For 6 crystals of space group Pm-3m, net spin moment per atom, formation energy and mean nearest-neighbour distance were calculated with vdW-DF-C09, using SIESTA 5.4.2. The results are collected below. Mean atomic mass follows from the formula alone and is not a result of the calculations.

<table>
<tr><th>crystal</th><th>mean atomic mass (u)</th><th>net moment per atom (μB)</th><th>formation energy (eV/atom)</th><th>mean nearest-neighbour distance (Å)</th></tr>
<tr><td>Ni4N</td><td>49.76</td><td>0.3</td><td>−0.0420</td><td>1.9953</td></tr>
<tr><td>Mn4N</td><td>46.75</td><td>0.3</td><td>−0.3588</td><td>2.0020</td></tr>
<tr><td>Fe4N</td><td>47.48</td><td>1.7</td><td>−0.1952</td><td>2.0142</td></tr>
<tr><td>Ti3CrN4</td><td>31.45</td><td>0.3</td><td>−1.9548</td><td>2.0947</td></tr>
<tr><td>Mg3VO4</td><td>23.48</td><td>0.0</td><td>−2.6762</td><td>2.1228</td></tr>
<tr><td>Sr3VO4</td><td>47.22</td><td>0.0</td><td>−2.5982</td><td>2.4768</td></tr>
</table>

The mean nearest-neighbour distance ranges from 1.9953 Å for Ni4N to 2.4768 Å for Sr3VO4. A higher formation energy tends to come with a smaller mean nearest-neighbour distance. Fe4N and Mn4N go against this. Fe4N has the higher formation energy (−0.1952 eV/atom against −0.3588 eV/atom), yet its mean nearest-neighbour distance, 2.0142 Å, is larger than that of Mn4N, 2.0020 Å.